## Computed Poisson's ratio, elastic constant C11, mean nearest-neighbour distance and formation energy for crystals of space group R3m

Each row of the table is one of 9 crystals of space group R3m. The columns give the Poisson's ratio, elastic constant C11, mean nearest-neighbour distance and formation energy. These are results of LDA calculations in GPAW 26.7.0.

```
crystal	Poisson's ratio	C11 (GPa)	mean nearest-neighbour distance (Å)	formation energy (eV/atom)
B2PN	0.1699	473	1.6706	-0.43
TiSi4C5	0.3143	444	1.8892	-0.17
BaTiO3	0.2876	299	2.0625	-3.48
Y2Ni2SiTe	0.2804	177	2.5578	-0.89
Al2AsP	0.2739	150	2.3768	-0.53
GaAlAs2	0.2636	141	2.4387	-0.39
GaInAsP	0.2779	132	2.4159	-0.27
GaTlAsP	0.2823	119	2.4285	-0.07
Al2SbAs	0.2714	116	2.4957	-0.28
```

The highest elastic constant C11 in the table belongs to B2PN, at 473 GPa. The lowest belongs to Al2SbAs, at 116 GPa. Crystals with a larger mean nearest-neighbour distance mostly have a lower elastic constant C11.

An exception is Y2Ni2SiTe. Its mean nearest-neighbour distance of 2.5578 Å is larger than the 2.4159 Å of GaInAsP. Its elastic constant C11 of 177 GPa is higher than the 132 GPa of GaInAsP. The mean elastic constant C11 is 132 GPa for the 5 crystals that contain arsenic. It is 348 GPa for the others.